Computed band gap and formation energy: crystals of space group I2_12_12_1

The table lists band gap and formation energy for 8 crystals of space group I2_12_12_1, calculated with PBE in GPAW 26.7.0. Mean atomic masses come directly from the formulas, not from the calculations. Calculations of this kind do not show whether all of these crystals can be made, and some exist only on paper.

```
crystal	band gap (eV)	formation energy (eV/atom)	mean atomic mass (u)
ZnSnAsP	0.175	-0.1993	72.50
AlGaBiSb	0.000	-0.0729	106.86
GaAuAsCl	0.232	-0.3263	94.27
MgGeAsP	1.063	-0.3005	50.71
InAgTeSe	0.000	-0.3499	107.32
GaCuAsCl	0.221	-0.2823	60.91
GaAgAsCl	0.396	-0.3147	71.99
ZnSnTeC	0.000	0.4469	80.93
```

Broadly, a crystal with a larger band gap has a lower mean atomic mass. An exception: GaAuAsCl has the larger band gap (0.232 eV against 0.175 eV for ZnSnAsP) but a higher mean atomic mass (94.27 u against 72.50 u).